A look at crystals of space group I-4m2 through their longitudinal speed of sound, mean nearest-neighbour distance and transverse speed of sound

Here are 10 crystals of space group I-4m2, each with its longitudinal speed of sound, mean nearest-neighbour distance and transverse speed of sound as calculated by MACE-MPA-0. The calculations were run in MACE. Calculations of this kind do not show whether all of these crystals can actually be made, and some of them exist only on paper.

<table>
<tr><th>crystal</th><th>longitudinal speed of sound (km/s)</th><th>mean nearest-neighbour distance (Å)</th><th>transverse speed of sound (km/s)</th></tr>
<tr><td>Na2LaLuO4</td><td>5.085</td><td>2.31</td><td>2.8</td></tr>
<tr><td>Sc2AsPO8</td><td>7.640</td><td>1.73</td><td>4.1</td></tr>
<tr><td>MnCoSb</td><td>5.014</td><td>2.54</td><td>2.8</td></tr>
<tr><td>HfSi4Ge2C3</td><td>5.368</td><td>2.04</td><td>2.4</td></tr>
<tr><td>ErScP2O8</td><td>6.863</td><td>1.67</td><td>3.7</td></tr>
<tr><td>Hf2TiNbO8</td><td>6.519</td><td>2.16</td><td>3.0</td></tr>
<tr><td>MnMoN</td><td>5.920</td><td>2.04</td><td>3.4</td></tr>
<tr><td>Mg3Hg2Se5</td><td>3.506</td><td>2.63</td><td>1.8</td></tr>
<tr><td>TaFeO4</td><td>6.210</td><td>2.00</td><td>3.1</td></tr>
<tr><td>GaIn4Sb5</td><td>3.513</td><td>2.81</td><td>1.8</td></tr>
</table>

As a rule of thumb, the transverse speed of sound follows the longitudinal speed of sound here. A crystal whose longitudinal speed of sound is higher mostly has a transverse speed of sound that is higher. Compare Hf2TiNbO8 and MnMoN: the longitudinal speed of sound is higher for Hf2TiNbO8 (6.519 km/s, against 5.920 km/s), while the transverse speed of sound is lower (3.0 km/s, against 3.4 km/s).